### A table of point defects in crystals that contain aluminium with their density of states near the Fermi level and defect formation energy

We consider 6 point defects in crystals that contain aluminium. Their density of states near the Fermi level and defect formation energy, given in the table, are results of PBE calculations carried out in SIESTA.

| crystal | crystal structure | defect | DOS within 0.4 eV of the Fermi level (states/eV per atom) | defect formation energy (eV) |
|---|---|---|---|---|
| Al6CoIr5 | Cmmm | Al-on-Ir antisite (site 3 of 3), cell of 36 atoms | 0.306 | 2.3 |
| LuAl8Cu4 | I4/mmm | Lu-on-Cu antisite, cell of 26 atoms | 0.376 | 2.3 |
| Al4NiRhRu2 | R-3m | Al-on-Ru antisite, cell of 32 atoms | 0.304 | 1.8 |
| Hf2AlW2C3 | P-3m1 | W-on-Hf antisite (3-fold site), cell of 48 atoms | 0.364 | 1.2 |
| Al10WMo | P312 | Mo-on-Al antisite (site 2 of 5), cell of 36 atoms | 0.303 | 0.6 |
| VAlC2 | P3m1 | C vacancy (next to 1 Al and 3 V), cell of 31 atoms | 0.277 | 0.1 |

- The density of states near the Fermi level ranges from 0.277 states/eV per atom for the C vacancy in VAlC2 to 0.376 states/eV per atom for the Lu-on-Cu antisite in LuAl8Cu4.
- On the whole, crystals with a higher density of states near the Fermi level also have a higher defect formation energy.
- One exception is the W-on-Hf antisite in Hf2AlW2C3. Its density of states near the Fermi level of 0.364 states/eV per atom exceeds the 0.306 states/eV per atom of the Al-on-Ir antisite in Al6CoIr5, while its defect formation energy, at 1.2 eV, is lower than that of the Al-on-Ir antisite in Al6CoIr5, at 2.3 eV.
- For the Al-on-Ru antisite in Al4NiRhRu2 and the Mo-on-Al antisite in Al10WMo, the densities of states near the Fermi level are nearly equal (0.304 states/eV per atom, 0.303 states/eV per atom), whereas the defect formation energies, 1.8 eV and 0.6 eV, differ markedly.

The defect energies are for neutral defects, with atoms exchanged with the pure elements.